# Point defects in crystals that contain lead: distance to the site's neighbours and change in volume per atom

This screening covers 11 point defects in crystals that contain lead. For each crystal, the distance to the site's neighbours and change in volume per atom were computed at the MACE-MPA-0 level using MACE 0.3.16.

```json
[
  {"crystal": "Si2PbN4", "crystal structure": "I-42d", "defect": "Al-doped, cell of 28 atoms", "mean distance to neighbours (Å)": 1.8947, "change in volume (%)": -4.386},
  {"crystal": "Si3PbC4", "crystal structure": "P3m1", "defect": "Al-doped, cell of 32 atoms", "mean distance to neighbours (Å)": 2.0084, "change in volume (%)": 0.740},
  {"crystal": "Si2PbC3", "crystal structure": "P3m1", "defect": "16.7% B", "mean distance to neighbours (Å)": 2.0273, "change in volume (%)": 3.854},
  {"crystal": "Sc2SnPbO6", "crystal structure": "R3", "defect": "Ti-doped, cell of 30 atoms", "mean distance to neighbours (Å)": 2.0302, "change in volume (%)": -0.958},
  {"crystal": "CaRuPb2O6", "crystal structure": "R-3", "defect": "Bi-doped, cell of 30 atoms", "mean distance to neighbours (Å)": 2.3955, "change in volume (%)": 0.523},
  {"crystal": "ZrTiPb2O6", "crystal structure": "P4mm", "defect": "8.33% P", "mean distance to neighbours (Å)": 2.5189, "change in volume (%)": 7.567},
  {"crystal": "Nb3Pb", "crystal structure": "Pm-3n", "defect": "Ga-doped, cell of 32 atoms", "mean distance to neighbours (Å)": 2.8876, "change in volume (%)": -1.195},
  {"crystal": "Sn2Pb3Se4S", "crystal structure": "R3m", "defect": "25% P", "mean distance to neighbours (Å)": 2.9218, "change in volume (%)": -3.794},
  {"crystal": "Sn2PbSe2S", "crystal structure": "P3m1", "defect": "25% Bi", "mean distance to neighbours (Å)": 2.9501, "change in volume (%)": 1.509},
  {"crystal": "Ca2Au2Pb", "crystal structure": "P4/mbm", "defect": "As-doped, cell of 30 atoms", "mean distance to neighbours (Å)": 3.4684, "change in volume (%)": -0.950},
  {"crystal": "La5Pb3", "crystal structure": "P6_3/mcm", "defect": "16.7% Cd", "mean distance to neighbours (Å)": 3.5876, "change in volume (%)": -0.745}
]
```

Within this set, the distance to the site's neighbours does not follow the change in volume per atom in any evident way. The change in volume per atom of ZrTiPb2O6 with 8.33% P is the largest in this set, at 7.567 %. At the other end, Al-doped Si2PbN4 has a change in volume per atom of −4.386 %.

The 3 crystals that contain oxygen have a mean change in volume per atom of 2.377 %. For the others, the mean is −0.621 %. In change in volume per atom, Ti-doped Sc2SnPbO6 and As-doped Ca2Au2Pb are almost the same, with −0.958 % and −0.950 %. In distance to the site's neighbours, they differ markedly, with 2.0302 Å and 3.4684 Å.